Crystals of space group I4/mmm: density and volume per atom

This table gives calculated density and volume per atom for 19 crystals of space group I4/mmm. The method is PBE, and the calculations were done in VASP 6.6.1. The mean atomic mass is given for reference. It is derived from the formula, not computed.

| crystal | mean atomic mass (u) | density (g/cm³) | volume per atom (Å³) |
|---|---|---|---|
| Li2C | 8.6 | 1.6 | 8.9 |
| KC2 | 21.0 | 1.5 | 23.7 |
| ZrAl2N3 | 31.2 | 5.1 | 10.1 |
| Mg7Te | 37.2 | 1.4 | 44.4 |
| BeTeS4 | 44.1 | 3.7 | 19.9 |
| Fe3Cl | 50.7 | 6.1 | 13.7 |
| ZnBe2Te2Se | 69.6 | 4.6 | 25.2 |
| CoBr4 | 75.7 | 4.6 | 27.1 |
| RbGe2 | 76.9 | 4.3 | 30.0 |
| TiRu2 | 83.3 | 8.4 | 16.5 |
| CsNi2 | 83.4 | 6.1 | 22.6 |
| TeSe3 | 91.1 | 4.7 | 32.3 |
| Rh | 102.9 | 12.2 | 14.0 |
| GaSn3 | 106.5 | 6.8 | 26.1 |
| BeCd3Te4 | 107.1 | 3.8 | 46.5 |
| Ge2SnTe3 | 107.8 | 6.1 | 29.2 |
| NbTlTe4 | 134.6 | 6.1 | 36.7 |
| Sn2Bi | 148.8 | 8.5 | 29.2 |
| CdHg2Te3 | 149.4 | 8.6 | 28.9 |

The density ranges from 1.4 g/cm³ for Mg7Te to 12.2 g/cm³ for Rh. There is a broad trend in the table. A higher mean atomic mass tends to go with a higher density, though not in every case. Compare BeCd3Te4 with Fe3Cl. With 107.1 u against 50.7 u, BeCd3Te4 has the higher mean atomic mass. Its density, however, is lower, at 3.8 g/cm³ against 6.1 g/cm³. The lower density of BeCd3Te4 comes from the space its atoms occupy. They need 46.5 Å³ each, compared with 13.7 Å³ for Fe3Cl, and this outweighs their greater mass. RbGe2 and ZrAl2N3 form a further exception. For RbGe2 the mean atomic mass is 76.9 u and for ZrAl2N3 it is 31.2 u, so RbGe2 has the higher mean atomic mass. Even so, the density of RbGe2, 4.3 g/cm³, is lower than that of ZrAl2N3, 5.1 g/cm³. Although the atoms of RbGe2 are heavier than those of ZrAl2N3, RbGe2 is less dense. This is because its volume per atom, 30.0 Å³, is larger than that of ZrAl2N3, 10.1 Å³.